The table lists the mean nearest-neighbour distance and bulk modulus of 10 crystals that contain lead, calculated with PBEsol in VASP.

| crystal | structure | mean nearest-neighbour distance (Å) | bulk modulus (GPa) |
|---|---|---|---|
| NbPbO3 | cubic perovskite | 2.186 | 196 |
| Pb3Te2Se | P-6m2 | 3.156 | 46 |
| SrPb | P4/mmm | 3.537 | 33 |
| NbInPb2O6 | Amm2 | 2.033 | 95 |
| CsPbI2Br | P4/mmm | 3.287 | 19 |
| Si5Sn2Pb | P-42m | 2.478 | 64 |
| ZnPbP2 | P-4m2 | 2.428 | 65 |
| Sn2PbC3 | P3m1 | 2.190 | 117 |
| Nb3Pb | Pm-3n | 2.730 | 170 |
| Cd3PbTe4 | Pm-3m | 3.057 | 53 |

The highest bulk modulus in the table belongs to NbPbO3, 196 GPa, the lowest to CsPbI2Br, 19 GPa. The mean nearest-neighbour distance mostly falls as the bulk modulus rises: a higher bulk modulus tends to mean a smaller mean nearest-neighbour distance. Against this tendency, Nb3Pb has a higher bulk modulus than NbInPb2O6 (170 GPa against 95 GPa) and yet a larger mean nearest-neighbour distance (2.730 Å against 2.033 Å). The 3 crystals that contain niobium have a mean bulk modulus of 154 GPa, the others one of 57 GPa.